### Density and volume per atom of crystals that contain indium

For 10 crystals that contain indium, the density and volume per atom were calculated with PET-MAD-S 1.6 in UPET 0.3.1. The results are listed in the table below. No calculation is involved in the mean atomic mass, which follows from the composition given by the formula.

| crystal | structure | density (g/cm³) | volume per atom (Å³) | mean atomic mass (u) |
|---|---|---|---|---|
| Sc3AlInN5 | I4mm | 5.2 | 11.08 | 35 |
| YAl2InN4 | Pmmm | 5.8 | 11.29 | 39 |
| AlInSbN | Cm | 5.7 | 20.10 | 69 |
| AlIn2Sb2N | C2/m | 5.8 | 24.66 | 86 |
| Al4InSb2P3 | Cm | 3.7 | 24.85 | 56 |
| InSn | CsCl type | 7.4 | 26.35 | 117 |
| Ga2In6Te6SeS | P1 | 6.4 | 27.63 | 107 |
| AlIn4Sb2P3 | R3m | 4.9 | 28.02 | 82 |
| In5CuSe8 | P-42m | 5.4 | 28.14 | 91 |
| InTe | P6_3/mmc | 5.5 | 36.43 | 121 |

The volume per atom ranges from 11.08 Å³ for Sc3AlInN5 to 36.43 Å³ for InTe. With some exceptions, the crystals with higher mean atomic masses are also those with larger volumes per atom.

InSn and AlIn4Sb2P3 run against this tendency. Although the mean atomic mass of InSn is higher, 117 u as against 82 u, its volume per atom (26.35 Å³) is smaller than that of AlIn4Sb2P3 (28.02 Å³). Among the 4 crystals that contain nitrogen, the volume per atom averages 16.78 Å³, and among the others it averages 28.57 Å³.